## Calculated band gaps of crystals of space group R-3m

We compute the band gaps of 9 crystals of space group R-3m with HSE06, using VASP 6.6.1, and collect the results in the table below. The geometries stem from an earlier relaxation at the PBEsol level. We derive the mean atomic mass from each formula, independently of the calculations.

```
crystal    band gap (eV)  mean atomic mass (u)
AgAu                 0.0                152.42
KScTe2               1.5                 84.81
LiAlO2               8.3                 16.48
Ba2CuClO2            3.9                 67.61
KLaO2                5.3                 52.50
KLaTe2               2.2                108.30
BaPbBr6              0.0                102.99
Mg3ZnO4              5.1                 25.29
KYTe2                1.9                 95.80
```

In the series KScTe2 1.5 eV, KYTe2 1.9 eV, KLaTe2 2.2 eV, one element moves down its group of the periodic table, and the band gap increases with every step. A larger band gap mostly goes with a lower mean atomic mass in this set. One exception is KLaTe2: its band gap is larger than that of KScTe2 (2.2 eV against 1.5 eV), yet its mean atomic mass is higher (108.30 u against 84.81 u).